For 11 crystals that contain titanium, the density and mean nearest-neighbour distance given below were calculated with GFN1-xTB using tblite 0.8.0. Mean atomic masses derive from the formulas, not from the calculations.

| crystal | structure | density (g/cm³) | mean nearest-neighbour distance (Å) | mean atomic mass (u) |
|---|---|---|---|---|
| TiSi8SnC10 | Pm | 3.7 | 1.924 | 25.57 |
| Ti2CuS4 | spinel | 3.8 | 2.358 | 41.07 |
| TiW2MoS8 | Pmm2 | 6.2 | 2.400 | 64.00 |
| Ti2CN | R-3m | 5.3 | 2.118 | 30.44 |
| Ti3C2 | P6_3/mmc | 4.5 | 2.104 | 33.52 |
| Ti5WC3 | Cm | 6.9 | 2.082 | 51.02 |
| ZrTi4N5 | I4/mmm | 6.3 | 2.029 | 35.27 |
| TiRh7 | Fm-3m | 11.3 | 2.716 | 96.03 |
| TiNbPd14 | Cmmm | 10.9 | 2.755 | 101.92 |
| ZrTi4N5 | I4/m | 6.3 | 2.043 | 35.27 |
| Ti7NbS8 | P-6m2 | 4.8 | 2.482 | 42.78 |

Mean nearest-neighbour distance and mean atomic mass tend to rise together, a larger mean nearest-neighbour distance mostly going with a higher mean atomic mass. Ti2CN departs from this: its mean nearest-neighbour distance is larger than that of ZrTi4N5 (I4/mmm) (2.118 Å against 2.029 Å), yet its mean atomic mass is lower (30.44 u against 35.27 u). Ti2CuS4 and Ti5WC3 also depart from the tendency: Ti2CuS4 has the larger mean nearest-neighbour distance (2.358 Å against 2.082 Å), yet its mean atomic mass is lower (41.07 u against 51.02 u). The largest mean nearest-neighbour distance, 2.755 Å, belongs to TiNbPd14, the smallest, 1.924 Å, to TiSi8SnC10.